For 9 crystals that contain phosphorus, the table reports the transverse speed of sound and formation energy as calculated with PET-OMAD-S+D3(BJ) in UPET.

```
crystal,structure,transverse speed of sound (km/s),formation energy (eV/atom)
In3SbAsP,Imm2,1.978,-0.06
Al4As3P,P-43m,3.259,-0.39
In4As3P,Amm2,2.177,-0.13
Al4As3P,Amm2,3.264,-0.39
Ga4In4As3P5,Amm2,2.573,-0.22
Al5As2P3,I-4m2,3.600,-0.45
Al4GaP5,Imm2,3.930,-0.48
Al3AsP2,Imm2,3.683,-0.46
Ga4As3P,Amm2,2.756,-0.29
```

The table shows a tendency for the formation energy to be lower when the transverse speed of sound is higher. Of all entries, Al4GaP5 has the highest transverse speed of sound (3.930 km/s) and In3SbAsP the lowest transverse speed of sound (1.978 km/s). The transverse speed of sound drops steadily along Al4As3P (Amm2) 3.264 km/s, Ga4As3P 2.756 km/s, In4As3P 2.177 km/s, where a single element descends its group. The 5 crystals that contain aluminium have a mean transverse speed of sound of 3.547 km/s, the others a mean of 2.371 km/s.